The table below lists the mean nearest-neighbour distance, surface energy and work function of 7 films that contain platinum, all calculated at the r2SCAN+rVV10 level with the unnamed plane-wave code.

| crystal | crystal structure | film | mean nearest-neighbour distance (Å) | surface energy (J/m²) | work function (eV) |
|---|---|---|---|---|---|
| YPtSb(110) | half-Heusler | 11.5 Å | 2.763 | 1.4 | 3.663 |
| NiPtSi2(010) | Pmc2_1 | 17.4 Å | 2.312 | 2.5 | 4.771 |
| Al3NiPt(11-20) | P3m1 | 4.1 Å | 2.462 | 1.9 | 4.840 |
| NiPtSiGe(010) | P2_1/m | 5.3 Å | 2.300 | 1.8 | 4.854 |
| Pt2SiGe(010) | P2_1/m | 7.3 Å | 2.392 | 1.7 | 4.879 |
| CoPtSi4(11-20) | R-3m | 7.8 Å | 2.325 | 1.7 | 5.162 |
| AuPt(11-20) | WC type | 9.7 Å | 2.692 | 1.8 | 5.238 |

Knowing the surface energy of a crystal in this set would tell one little about its work function. The extremes of work function are found in AuPt(11-20) (5.238 eV) and YPtSb(110) (3.663 eV).